The table lists distance to the site's neighbours and change in volume per atom for 10 point defects in crystals that contain molybdenum. All values were calculated with GFN1-xTB in tblite 0.8.0.

| crystal | crystal structure | defect | mean distance to neighbours (Å) | change in volume (%) |
|---|---|---|---|---|
| WMo3Se5S3 | P3m1 | 11.1% N | 2.00 | -1.179 |
| MoSeS | R3m | 25% Cl | 2.91 | 2.604 |
| ZrMoS4 | P-6m2 | Cl-doped, −1.6% biaxial strain in the (0001) plane, cell of 24 atoms | 2.57 | 0.624 |
| W3MoS8 | Pmm2 | 12.5% P | 2.49 | -2.489 |
| WMoSe2S2 | P3m1 | 25% Cl | 2.67 | 0.288 |
| WMoSeS3 | P3m1 | 11.1% Bi | 2.61 | 2.150 |
| W3MoSe4S4 | Cm | 25% Cl | 2.67 | 0.995 |
| WMoS4 | P-6m2 | N-doped, cell of 24 atoms | 2.00 | -1.255 |
| WMo3Se6S2 | Cm | Cr-doped, cell of 24 atoms | 2.42 | -2.930 |
| Mo4SeS7 | Cm | 14.3% Cl | 2.86 | 3.350 |

Split the table in two. The 7 crystals that contain tungsten have a mean distance to the site's neighbours of 2.41 Å. The rest have a mean of 2.78 Å. Compare change in volume per atom and distance to the site's neighbours. In most cases, the crystal with the larger change in volume per atom also has the larger distance to the site's neighbours. Compare WMo3Se5S3 with 11.1% N with W3MoS8 with 12.5% P. WMo3Se5S3 with 11.1% N has the larger change in volume per atom: -1.179 % against -2.489 %. Its distance to the site's neighbours is smaller, though: 2.00 Å against 2.49 Å.